Calculated maximum gap near the Fermi level and maximum atomic spin moment of point defects in crystals that contain oxygen

Listed here are the maximum gap near the Fermi level and maximum atomic spin moment of 16 point defects in crystals that contain oxygen, each value calculated with TPSS in VASP 6.6.1. I had relaxed the crystal structures with r2SCAN before these calculations.

| crystal | crystal structure | defect | max. gap near the Fermi level (eV) | max. spin moment of an atom (μB) |
|---|---|---|---|---|
| YTaO4 | P2/c | 12.5% N | 2.27 | 0.52 |
| SrCaTi2O6 | I-42m | Ti vacancy, cell of 39 atoms | 1.86 | 0.38 |
| Ga2O3 | R-3c | 8.33% As | 0.61 | 0.34 |
| TaVO5 | Pmm2 | 10% N | 0.32 | 0.61 |
| PbHBrO | Pnma | Pb-on-Br antisite, cell of 32 atoms | 1.39 | 1.20 |
| RbHf2GaO6 | P4/mmm | Ga-on-Hf antisite, cell of 30 atoms | 1.80 | 0.27 |
| ZnIn4CdO8 | F-43m | N-doped, cell of 28 atoms | 0.25 | 0.49 |
| Al2SiO5 | P-1 | Cd-doped, cell of 32 atoms | 4.65 | 0.21 |
| BeO | wurtzite | middle pair of P dopants, cell of 32 atoms | 3.61 | 0.34 |
| ZrO2 | P4_2/nmc | Ta-doped, cell of 24 atoms | 3.88 | 0.63 |
| AlAgO2 | R-3m | Ag vacancy, cell of 27 atoms | 1.73 | 0.09 |
| YNbO4 | P2/c | Ca-doped, cell of 24 atoms | 3.52 | 0.07 |
| ZnSnO3 | R32 | Zn vacancy, cell of 39 atoms | 1.25 | 0.23 |
| HfSiO4 | I4_1/amd | 25% Na | 4.45 | 0.42 |
| GeO2 | P4_2/mnm | Ge vacancy, cell of 23 atoms | 1.78 | 0.49 |
| SiGeO4 | Cmmm | Ta-doped, cell of 24 atoms | 2.69 | 0.70 |

The maximum atomic spin moment ranges from 0.07 μB for Ca-doped YNbO4 to 1.20 μB for the Pb-on-Br antisite in PbHBrO. In these data the maximum atomic spin moment shows no clear dependence on the maximum gap near the Fermi level.